This data set holds 8 point defects in crystals that contain cobalt with their outward shift of the neighbours and density of states near the Fermi level, all calculated with PBEsol using VASP 6.6.1.

```
crystal    crystal structure                                                                        defect  mean outward shift of neighbours (Å)  DOS within 0.4 eV of the Fermi level (states/eV per atom)
NbCo2            cubic Laves                                           Nb-on-Co antisite, cell of 24 atoms                                  0.04                                                       1.38
TiCoNiSi6               P3m1                                           Co-on-Ni antisite, cell of 36 atoms                                 -0.03                                                       0.30
AlCo               CsCl type                                                  Co vacancy, cell of 31 atoms                                 -0.06                                                       0.45
LaCo2B2               I4/mmm                                                   B vacancy, cell of 24 atoms                                  0.01                                                       0.58
ZrCo2            cubic Laves                                                  Zr vacancy, cell of 23 atoms                                 -0.06                                                       1.35
TiCoSi                 P-62m                                                  Co vacancy, cell of 26 atoms                                  0.00                                                       0.71
Al2CoAg               P4/mmm  Co-on-Ag antisite, −2.4% biaxial strain in the (001) plane, cell of 32 atoms                                 -0.07                                                       0.45
CoNiPtSi6               P3m1                                                  Ni vacancy, cell of 35 atoms                                 -0.10                                                       0.25
```

Where the density of states near the Fermi level was higher, the outward shift of the neighbours was mostly larger too. The Zr vacancy in ZrCo2 and the B vacancy in LaCo2B2 did not fit this. The density of states near the Fermi level of the Zr vacancy in ZrCo2 was higher (1.35 states/eV per atom against 0.58 states/eV per atom), but its outward shift of the neighbours, -0.06 Å, was smaller than the 0.01 Å of the B vacancy in LaCo2B2. The density of states near the Fermi level was highest for the Nb-on-Co antisite in NbCo2 and lowest for the Ni vacancy in CoNiPtSi6, with values of 1.38 states/eV per atom and 0.25 states/eV per atom. The mean density of states near the Fermi level was 0.42 states/eV per atom for the 3 crystals that contain silicon and 0.84 states/eV per atom for the rest.